The table gives calculated values of the gap between filled and empty levels and maximum atomic spin moment for 15 point defects in crystals that contain oxygen. The calculations were done in VASP with HSE06. The crystal structures used here had been relaxed beforehand with a different method, r2SCAN.

| crystal | crystal structure | defect | gap between filled and empty levels (eV) | max. spin moment of an atom (μB) |
|---|---|---|---|---|
| Ca2PbO4 | Pbam | Pb vacancy, cell of 27 atoms | 1.0 | 0.7 |
| MnCO3 | R-3c | C vacancy, cell of 39 atoms | 0.0 | 4.6 |
| BaAl2O4 | P6_322 | Cd-doped, cell of 42 atoms | 0.0 | 0.2 |
| MgZnO2 | Cm | Zn vacancy (site 1 of 4), cell of 31 atoms | 0.8 | 0.5 |
| Nb2Cu3O8 | P-1 | Ti-doped, cell of 26 atoms | 1.5 | 0.7 |
| SnO2 | P4_2/mnm | Mo-doped, cell of 24 atoms | 1.0 | 1.7 |
| MgSiO3 | Cmcm | 8.33% Bi | 1.2 | 0.2 |
| CaO | rock salt | 12.5% Ge | 0.0 | 0.7 |
| Y2ZnNiO6 | R-3 | Al-doped, cell of 40 atoms | 0.0 | 0.5 |
| Ag2SO3 | P2_1/c | Sb-doped, cell of 48 atoms | 0.5 | 0.2 |
| ZnGa2O4 | spinel | Zn vacancy, cell of 27 atoms | 1.4 | 0.4 |
| La2O3 | P-3m1 | 11.1% Si | 0.6 | 0.5 |
| BaTiO3 | Amm2 | Ti-on-Ba antisite, cell of 30 atoms | 0.4 | 1.4 |
| ZnAl2O4 | spinel | Se-doped, cell of 56 atoms | 0.7 | 0.4 |
| SiO2 | P4_12_12 | 12.5% Au | 1.0 | 0.3 |

For this set of crystals, the gap between filled and empty levels does not follow the maximum atomic spin moment in any obvious way.